**Table of band gap, ionisation energy and electron affinity for films with (010) faces**

We calculate the band gap, ionisation energy and electron affinity of 10 films with (010) faces with revTPSS in VASP, and the table below gives the results. A relaxation with PBEsol provides the crystal structures for these calculations.

```
crystal           crystal structure                    film  band gap (eV)  ionisation energy (eV)  electron affinity (eV)
ZrHfSe2O2(010)                    –  7 Å, Se at the surface           0.20                     4.5                   4.265
Al3SbAs2(010)                  Imm2                  18.6 Å           0.52                     4.9                   4.388
AlIn2N3(010)                   Imm2                  15.2 Å           0.58                     5.0                   4.461
Y2Sc2InN5(010)                 Immm                   4.7 Å           1.10                     3.5                   2.390
Ga3In2SbAs4(010)                 Cm                   4.2 Å           1.51                     5.1                   3.589
SnSiO4(010)                    Cmmm                  16.1 Å           1.63                     7.1                   5.498
CsPbBr3(010)                   Pnma                   9.1 Å           3.43                     5.9                   2.501
ZrHfO4(010)                       –   7 Å, O at the surface           3.66                     5.8                   2.115
YTaO4(010)                   P2_1/c                   4.9 Å           4.54                     7.6                   3.090
KCSN(010)                      Pbcm                   6.6 Å           4.62                     6.2                   1.576
```

The band gap is largest for KCSN(010), at 4.62 eV, and smallest for ZrHfSe2O2(010), at 0.20 eV. We see ionisation energy and band gap move together in most rows: a crystal with a higher ionisation energy usually has a larger band gap. The tendency does not hold for Al3SbAs2(010) and Y2Sc2InN5(010). Although Al3SbAs2(010) has the higher ionisation energy of the two, 4.9 eV against 3.5 eV, its band gap of 0.52 eV is smaller than the 1.10 eV of Y2Sc2InN5(010). We split the table into the 3 crystals that contain indium and the others. The mean band gap is 1.06 eV for the first group and 2.66 eV for the second.